The table below lists the maximum gap near the Fermi level and maximum shift of a host atom of 9 point defects in crystals that contain silicon, calculated with PBE in CP2K.

```
crystal,crystal structure,defect,max. gap near the Fermi level (eV),max. shift of a host atom (Å)
SiGe5N8,Pm,"N vacancy (site 1 of 8), cell of 27 atoms",0.70,0.27
SiGe4SnN8,Pm,"H interstitial, cell of 29 atoms",1.30,0.81
Si3Pb2C5,C2,"Pb interstitial, cell of 31 atoms",0.25,2.24
Si3Ge5,P3m1,"Ge-on-Si antisite (site 2 of 3), cell of 32 atoms",0.32,0.05
Si3Ge7,R3m,"Li interstitial, cell of 31 atoms",0.34,0.10
SiGe2,C2/m,"Ge-on-Si antisite (next to 2 Ge and 2 Si), cell of 36 atoms",0.25,0.05
Si5Ge,I-4m2,"Si-on-Ge antisite, cell of 30 atoms",0.65,0.05
Si5Ge4Sn3,P3m1,"Ge-on-Sn antisite (site 3 of 3), cell of 36 atoms",0.23,0.14
Si3Ge4Sn,Pmm2,"Sn-on-Ge antisite (next to 4 Si), cell of 32 atoms",0.23,0.14
```

Compare the maximum shift of a host atom and maximum gap near the Fermi level columns: no clear pattern links them.